Films with (010) faces: mean nearest-neighbour distance and surface energy

This table lists the mean nearest-neighbour distance and surface energy of 11 films with (010) faces. We calculate all values with PET-OMat-S in UPET 0.3.1.

```
crystal,crystal structure,film,mean nearest-neighbour distance (Å),surface energy (J/m²)
InAgSn(010),Cm,8.5 Å,2.912,0.22
In5Sb2AsP2(010),Cm,6.5 Å,2.647,0.44
NaY2ScS4(010),C2/m,5.8 Å,2.646,0.92
HfPtSi2(010),Pmn2_1,22.8 Å,2.560,1.61
PtIrSi2(010),Pmc2_1,12.0 Å,2.374,2.04
PdSi(010),Pnma,3.5 Å,2.362,1.16
NiPdSi2(010),Pmc2_1,17.5 Å,2.349,1.51
ZrHfC2(010),Pmmn,7.0 Å,2.283,1.67
ZrHfN2(010),Pmmn,9.0 Å,2.202,1.16
Mg3ZnO4(010),C2/m,4.5 Å,2.049,2.01
AlAuC2N4(010),C2/m,6.3 Å,1.411,-0.04
```

PtIrSi2(010) has the highest surface energy in the table, at 2.04 J/m², and AlAuC2N4(010) has the lowest, at -0.04 J/m². Across these crystals, the mean nearest-neighbour distance and the surface energy do not relate in any obvious pattern.